For 12 crystals that contain palladium, the density and mean nearest-neighbour distance below were computed with r2SCAN using VASP. The mean atomic mass is not a calculated result but follows from the formula.

```
crystal               density (g/cm³)  mean nearest-neighbour distance (Å)  mean atomic mass (u)
Pd4SeS7 (R3)                     5.70                                2.208                    61
AgAuPd4Sn4 (Pm)                 10.24                                2.707                   121
CoPd3Te2SeS (P3m1)               8.28                                2.604                    93
Pd4Bi4TeSe3 (R3)                 9.55                                2.704                   136
In3Ag2Au3Pd4 (P-3m1)            12.61                                2.770                   131
Cs2PdCl4 (P4/mmm)                3.25                                2.672                    73
PdO (P4_2/mmc)                   8.11                                2.034                    61
TiPd (P4/nmm)                    8.13                                2.614                    77
Al4CoPd4 (Cm)                    7.85                                2.507                    66
Fe2Co2Pd (R3m)                   9.03                                2.506                    67
GaCdPd10As2 (Pmmm)              10.46                                2.569                   100
Ti2PdPtSi2 (Pmn2_1)              8.51                                2.479                    76
```

In most pairs of crystals, the one with the higher mean atomic mass also has the larger mean nearest-neighbour distance. Compare GaCdPd10As2 and Cs2PdCl4: the mean atomic mass is 100 u against 73 u, so higher for GaCdPd10As2, but the mean nearest-neighbour distance of GaCdPd10As2, 2.569 Å, is smaller than the 2.672 Å of Cs2PdCl4.